# Lithium interstitials and their calculated defect formation energy and density of states near the Fermi level

The table below lists the defect formation energy and density of states near the Fermi level of 9 lithium interstitials. All values were calculated with PBEsol in GPAW 26.7.0.

```
crystal     crystal structure                             defect  defect formation energy (eV)  DOS within 0.4 eV of the Fermi level (states/eV per atom)
LiRh                  WC type  Li interstitial, cell of 37 atoms                           1.3                                                       0.63
Li                        bcc  Li interstitial, cell of 55 atoms                           0.6                                                       0.47
Li6ZnAg                  R-3m  Li interstitial, cell of 33 atoms                           0.9                                                       0.40
LiAl                    Fd-3m  Li interstitial, cell of 33 atoms                           2.0                                                       0.22
Si4Ge2SnC3                R3m  Li interstitial, cell of 31 atoms                           0.9                                                       0.20
Li2Si                    R-3m  Li interstitial, cell of 25 atoms                          −0.4                                                       0.20
SiGe2Sn                  P3m1  Li interstitial, cell of 37 atoms                          −0.3                                                       0.14
GaIn2Sb3                 P3m1  Li interstitial, cell of 25 atoms                          −0.3                                                       0.14
YAs                 rock salt  Li interstitial, cell of 33 atoms                           0.4                                                       0.14
```

The defect formation energy spans from −0.4 eV for the Li interstitial in Li2Si to 2.0 eV for the Li interstitial in LiAl. The defect formation energy and the density of states near the Fermi level move mostly in the same direction: a higher defect formation energy usually goes with a higher density of states near the Fermi level.

The defect formation energy of the Li interstitial in YAs is higher than that of the Li interstitial in Li2Si, 0.4 eV compared with −0.4 eV, and still its density of states near the Fermi level is lower: 0.14 states/eV per atom for the Li interstitial in YAs, 0.20 states/eV per atom for the Li interstitial in Li2Si. If only the 3 crystals that contain silicon are taken, the mean defect formation energy is 0.1 eV. For the crystals that remain it is 0.8 eV. All defects considered here are neutral. Their energies refer to atoms exchanged with the pure elements.